**Minimum optical phonon frequency, electronic permittivity, minimum direct gap and volume per atom of crystals that contain silicon**

The table lists the minimum optical phonon frequency, electronic permittivity, minimum direct gap and volume per atom of 11 crystals that contain silicon, as calculated with r2SCAN in the unnamed code.

| crystal | structure | min. optical phonon at Γ (cm⁻¹) | electronic relative permittivity | minimum direct gap (eV) | volume per atom (Å³) |
|---|---|---|---|---|---|
| HfSiO4 | P2 | 47.92 | 2.793 | 5.27 | 15.33 |
| Y2Si2O7 | C2/m | 110.92 | 3.058 | 5.46 | 13.03 |
| SiO2 | Pbca | 213.61 | 3.205 | 6.87 | 8.04 |
| La2SiGeO7 | Cm | 54.77 | 3.267 | 4.95 | 15.26 |
| Ca2SiGeO6 | Fm-3m | -174.39 | 3.709 | 3.00 | 9.73 |
| SiO2 | Pa-3 | 344.83 | 3.736 | 5.37 | 7.31 |
| La2CdSiO6 | R-3 | 89.13 | 4.495 | 4.79 | 12.33 |
| Cd2SiGeN4 | I-4 | 122.61 | 5.683 | 2.04 | 12.38 |
| GaAgSiSe4 | I-4 | 47.49 | 6.540 | 2.35 | 25.53 |
| Cu2SiS3 | Cmc2_1 | 68.89 | 7.817 | 1.77 | 17.45 |
| ZnSiAsP | I2_12_12_1 | 93.29 | 10.182 | 1.49 | 20.14 |

With 10.182, the electronic permittivity of ZnSiAsP is the highest in the table. That of HfSiO4, 2.793, is the lowest. A larger minimum direct gap is in general accompanied by a lower electronic permittivity. One departure is seen for SiO2 (Pbca), whose minimum direct gap of 6.87 eV is larger than the 5.27 eV of HfSiO4, while its electronic permittivity of 3.205 is higher than the 2.793 of HfSiO4. The mean electronic permittivity is 3.466 among the 7 crystals that contain oxygen and 7.556 among the others.

Imaginary phonon frequencies are listed in the table as negative values. Their presence shows that the structure is not stable in the given form.